**Mean nearest-neighbour distance and minimum direct gap of crystals of space group C2/c**

The table below lists the mean nearest-neighbour distance and minimum direct gap of 9 crystals of space group C2/c, which I calculated with PBE in VASP.

```
crystal   mean nearest-neighbour distance (Å)  minimum direct gap (eV)
Rb3GaP2                                2.8171                     1.22
Cs3GaP2                                2.8899                     1.19
Mg3Sc2N4                               2.1074                     1.80
Mg3Al2N4                               1.9853                     2.68
ZnP2O6                                 1.5844                     4.69
CaAg2O2                                2.1232                     1.37
AuSbS2                                 2.3824                     1.51
Ca3Sc2N4                               2.2445                     2.42
K3GaP2                                 2.7440                     1.44
```

Crystals with a larger mean nearest-neighbour distance mostly had a smaller minimum direct gap. One exception was AuSbS2: its mean nearest-neighbour distance was larger than that of CaAg2O2 (2.3824 Å against 2.1232 Å), yet its minimum direct gap was larger (1.51 eV against 1.37 eV).